## Computed density, band gap and formation energy for crystals that contain potassium

The table lists the density, band gap and formation energy of 9 crystals that contain potassium, calculated with PBE in VASP.

```
crystal            density (g/cm³)  band gap (eV)  formation energy (eV/atom)
K4AsI (I4/mmm)                 2.2           0.00                       −0.62
KCoO4 (I4_1/a)                 2.6           0.46                       −0.72
K2Mn2AsP (P4mm)                2.8           0.00                       −0.43
KSbO2 (R-3m)                   4.7           0.17                       −1.21
KTaAl2O6 (P4mm)                5.2           0.26                       −2.36
KAuTe5 (Ibam)                  5.2           0.45                       −0.26
KLaCr2O6 (P4/mmm)              5.5           0.00                       −2.31
CsK3Hg4Sb4 (P2/m)              5.6           0.00                       −0.37
KTaBi2O6 (P4mm)                8.0           1.70                       −1.81
```

Compared across the table, band gap and formation energy follow no evident pattern.

With PBE, calculated band gaps usually fall short of measurement. These results do not establish that every crystal listed can be made. Some exist only as computed structures.